## Computed ionisation energy and band gap of selected films with (110) faces

This table covers 12 films with (110) faces. For each of them it gives the ionisation energy and band gap. The values come from PBE0@PBE calculations run in GPAW. Structures were not relaxed in this step. They had been relaxed beforehand with LDA.

```json
[
  {"crystal": "GaN(110)", "crystal structure": "zinc blende", "film": "6.3 Å", "ionisation energy (eV)": 7.0, "band gap (eV)": 3.6},
  {"crystal": "CsTl2Cl3(110)", "crystal structure": "–", "film": "8 Å, Tl at the surface", "ionisation energy (eV)": 7.3, "band gap (eV)": 4.1},
  {"crystal": "SiC(110)", "crystal structure": "zinc blende", "film": "4.6 Å, H-capped", "ionisation energy (eV)": 6.3, "band gap (eV)": 4.4},
  {"crystal": "InP(110)", "crystal structure": "zinc blende", "film": "12.4 Å", "ionisation energy (eV)": 5.9, "band gap (eV)": 2.5},
  {"crystal": "CsAg2Cl3(110)", "crystal structure": "–", "film": "8 Å, Ag at the surface", "ionisation energy (eV)": 8.3, "band gap (eV)": 2.8},
  {"crystal": "InSb(110)", "crystal structure": "–", "film": "9 Å, Sb at the surface", "ionisation energy (eV)": 5.2, "band gap (eV)": 1.9},
  {"crystal": "BaS(110)", "crystal structure": "rock salt", "film": "17.8 Å", "ionisation energy (eV)": 4.9, "band gap (eV)": 3.4},
  {"crystal": "SiS2(110)", "crystal structure": "I-42d", "film": "5.7 Å", "ionisation energy (eV)": 7.8, "band gap (eV)": 3.9},
  {"crystal": "CaF2(110)", "crystal structure": "fluorite", "film": "9.4 Å", "ionisation energy (eV)": 8.8, "band gap (eV)": 8.3},
  {"crystal": "In5Sb3P2(110)", "crystal structure": "–", "film": "11 Å, P at the surface", "ionisation energy (eV)": 5.4, "band gap (eV)": 1.4},
  {"crystal": "GaSb(110)", "crystal structure": "zinc blende", "film": "4.3 Å", "ionisation energy (eV)": 5.5, "band gap (eV)": 2.2},
  {"crystal": "In5Bi2Sb3(110)", "crystal structure": "–", "film": "11 Å, Bi at the surface", "ionisation energy (eV)": 4.8, "band gap (eV)": 1.7}
]
```

The ionisation energy and the band gap tend to rise together. This holds for most, though not necessarily all, entries. Compare CsAg2Cl3(110) with SiC(110). CsAg2Cl3(110) has the higher ionisation energy of the two, 8.3 eV against 6.3 eV. Its band gap is still smaller, 2.8 eV against 4.4 eV. This pair is an exception. No crystal in the table exceeds the band gap of CaF2(110), which is 8.3 eV. None falls below that of In5Sb3P2(110), which is 1.4 eV.